## Computed mean nearest-neighbour distance, density and band gap of selected crystals of space group I-4

Calculations with PBE in VASP supplied the mean nearest-neighbour distance, density and band gap shown below for 15 crystals of space group I-4. The mean atomic mass is not a calculated result but follows directly from the formula. Volumes calculated with PBE are usually a little larger than measured ones, which makes the densities slightly too low.

```json
[
  {"crystal": "AlInCdTe4", "mean nearest-neighbour distance (Å)": 2.72, "density (g/cm³)": 5.2, "mean atomic mass (u)": 109.23, "band gap (eV)": 1.242},
  {"crystal": "Ta5Nb5Si6", "mean nearest-neighbour distance (Å)": 2.57, "density (g/cm³)": 9.9, "mean atomic mass (u)": 96.11, "band gap (eV)": 0.000},
  {"crystal": "NaLiGa2Te4", "mean nearest-neighbour distance (Å)": 2.73, "density (g/cm³)": 4.2, "mean atomic mass (u)": 84.97, "band gap (eV)": 1.486},
  {"crystal": "TiSnSe4", "mean nearest-neighbour distance (Å)": 2.44, "density (g/cm³)": 4.2, "mean atomic mass (u)": 80.41, "band gap (eV)": 0.535},
  {"crystal": "GaPSe4", "mean nearest-neighbour distance (Å)": 2.28, "density (g/cm³)": 4.1, "mean atomic mass (u)": 69.43, "band gap (eV)": 1.480},
  {"crystal": "GaInAg2S4", "mean nearest-neighbour distance (Å)": 2.40, "density (g/cm³)": 4.6, "mean atomic mass (u)": 66.07, "band gap (eV)": 0.622},
  {"crystal": "Li2CdSiSe4", "mean nearest-neighbour distance (Å)": 2.42, "density (g/cm³)": 3.9, "mean atomic mass (u)": 58.78, "band gap (eV)": 2.314},
  {"crystal": "MgCu2SnS4", "mean nearest-neighbour distance (Å)": 2.36, "density (g/cm³)": 3.9, "mean atomic mass (u)": 49.79, "band gap (eV)": 0.289},
  {"crystal": "BaSrTiSnO6", "mean nearest-neighbour distance (Å)": 2.15, "density (g/cm³)": 6.0, "mean atomic mass (u)": 48.75, "band gap (eV)": 2.743},
  {"crystal": "GeSnO4", "mean nearest-neighbour distance (Å)": 1.80, "density (g/cm³)": 3.6, "mean atomic mass (u)": 42.56, "band gap (eV)": 2.696},
  {"crystal": "HfTiGe2O8", "mean nearest-neighbour distance (Å)": 1.86, "density (g/cm³)": 6.7, "mean atomic mass (u)": 41.63, "band gap (eV)": 2.575},
  {"crystal": "VCrS4", "mean nearest-neighbour distance (Å)": 2.20, "density (g/cm³)": 2.5, "mean atomic mass (u)": 38.53, "band gap (eV)": 0.000},
  {"crystal": "LiCdAsO4", "mean nearest-neighbour distance (Å)": 1.84, "density (g/cm³)": 4.1, "mean atomic mass (u)": 36.90, "band gap (eV)": 2.556},
  {"crystal": "HfSi4GeN8", "mean nearest-neighbour distance (Å)": 1.78, "density (g/cm³)": 5.2, "mean atomic mass (u)": 33.97, "band gap (eV)": 2.374},
  {"crystal": "ZrSi5N8", "mean nearest-neighbour distance (Å)": 1.77, "density (g/cm³)": 3.8, "mean atomic mass (u)": 24.55, "band gap (eV)": 3.274}
]
```

Crystals with a higher mean atomic mass tend to have a larger mean nearest-neighbour distance as well, although the relation is not strict. One exception is GaPSe4: its mean atomic mass of 69.43 u is higher than the 58.78 u of Li2CdSiSe4, but its mean nearest-neighbour distance, 2.28 Å, is smaller than that of Li2CdSiSe4, 2.42 Å. No crystal in the table exceeds the mean nearest-neighbour distance of NaLiGa2Te4, which is 2.73 Å, and none falls below that of ZrSi5N8, which is 1.77 Å.